Results for crystals that contain hafnium, bulk modulus, elastic constant C44, volume per atom and elastic constant C33

Here are bulk modulus, elastic constant C44, volume per atom and elastic constant C33 for 13 crystals that contain hafnium. Every value was calculated with MACE-MPA-0, using MACE 0.3.16.

| crystal | structure | bulk modulus (GPa) | C44 (GPa) | volume per atom (Å³) | C33 (GPa) |
|---|---|---|---|---|---|
| SrHfZn2 | P4/mmm | 49.5 | 34 | 22.84 | 105.58 |
| CaHfAs2 | R-3m | 72.5 | 61 | 22.90 | 124.86 |
| SmHfSi | I4/mmm | 75.5 | 38 | 23.12 | 132.65 |
| ZrHfSi2S8 | I-4m2 | 72.2 | 37 | 21.42 | 167.50 |
| Hf2Al3Pd | R-3m | 135.6 | 81 | 17.20 | 220.34 |
| Hf3Co3Si2Ge | P-6 | 187.7 | 136 | 14.79 | 269.31 |
| Ca2ZrHfO6 | P4/mmm | 165.9 | 61 | 14.11 | 339.60 |
| HfTaNb2N4 | R-3m | 321.0 | 145 | 11.19 | 346.71 |
| ZrHf3Nb2N6 | P-3m1 | 276.3 | 153 | 11.56 | 387.26 |
| Hf5NbC2N4 | P-3m1 | 279.8 | 169 | 11.74 | 426.83 |
| Hf3CN2 | P-3m1 | 272.2 | 170 | 11.87 | 455.21 |
| ZrHfMo2N4 | P4/mmm | 279.3 | 53 | 11.22 | 508.54 |
| Hf5C4N | R-3m | 279.1 | 198 | 12.37 | 514.62 |

By and large, the elastic constant C33 is higher for crystals whose elastic constant C44 is higher. An exception shows up with Hf3Co3Si2Ge, whose elastic constant C44 of 136 GPa is higher than that of ZrHfMo2N4 (53 GPa). Its elastic constant C33, 269.31 GPa, is nonetheless lower than the 508.54 GPa of ZrHfMo2N4. Splitting the table, the 3 crystals that contain carbon average 179 GPa in elastic constant C44, and the others 80 GPa. Of all entries, Hf5C4N shows the highest elastic constant C44, 198 GPa, and SrHfZn2 the lowest, 34 GPa.